Density of states near the Fermi level and change in volume per atom across point defects in crystals that contain nitrogen

The table below lists density of states near the Fermi level and change in volume per atom for 10 point defects in crystals that contain nitrogen. All values are calculated, using PBEsol in the unnamed plane-wave code.

```
crystal     crystal structure                                                               defect  DOS within 0.4 eV of the Fermi level (states/eV per atom)  change in volume (%)
WN                    WC type                                                              5.56% F                                                        0.5                 2.211
Ti2AlN               P6_3/mmc                                                             6.25% Pb                                                        0.4                 3.428
Nb2N                    P-31m                                           Ta-doped, cell of 27 atoms                                                        0.4                -0.049
HfTi4N5                  R-3m                                           Zr-doped, cell of 40 atoms                                                        0.4                 0.152
HfNb3Mo2N6               P3m1                                            W-doped, cell of 48 atoms                                                        0.4                 0.056
ZrHf2Ta3N6               P3m1                                            O-doped, cell of 48 atoms                                                        0.3                 0.133
Hf2CrCN2                 P3m1                                                               25% Pb                                                        0.3                 9.126
Li5TiAs2N              P4/mmm                                           Zr-doped, cell of 36 atoms                                                        0.2                 3.150
TaN                   WC type  W-doped, −2.4% biaxial strain in the (0001) plane, cell of 36 atoms                                                        0.1                -0.196
ScN                 rock salt                                            Y-doped, cell of 54 atoms                                                        0.0                 1.113
```

There is no clear trend between density of states near the Fermi level and change in volume per atom in these crystals.